The defect formation energy and maximum shift of a host atom of 8 point defects in crystals that contain tellurium were calculated with rev-vdW-DF2 in VASP and are listed below.

```
crystal,crystal structure,defect,defect formation energy (eV),max. shift of a host atom (Å)
Ge2TeS,R3m,"S vacancy, cell of 27 atoms",2.5,0.1
GaGe2SbTe5,P3m1,"Sb-on-Te antisite (next to 3 Ga), cell of 36 atoms",0.6,0.1
Mo2TeSe2S,P3m1,"Mo-on-Se antisite (site 1 of 2), cell of 24 atoms",4.6,0.1
Mo2Te3S,P3m1,"Mo vacancy (next to 3 S and 3 Te), cell of 23 atoms",3.7,0.2
WMoTeSe3,P3m1,"Se-on-Mo antisite, cell of 24 atoms",4.6,0.2
WMoTeS3,P3m1,"W vacancy, cell of 23 atoms",3.1,0.3
NiPtTe2,R3m,"Te vacancy (next to 3 Ni), +1.5% biaxial strain in the (0001) plane, cell of 27 atoms",2.0,0.6
MoTeSe,P-6m2,"Mo interstitial, cell of 25 atoms",3.0,1.1
```

Average maximum shift of a host atom of the 4 crystals that contain sulfur: 0.2 Å. Of the others: 0.5 Å. No clear link between defect formation energy and maximum shift of a host atom is visible here.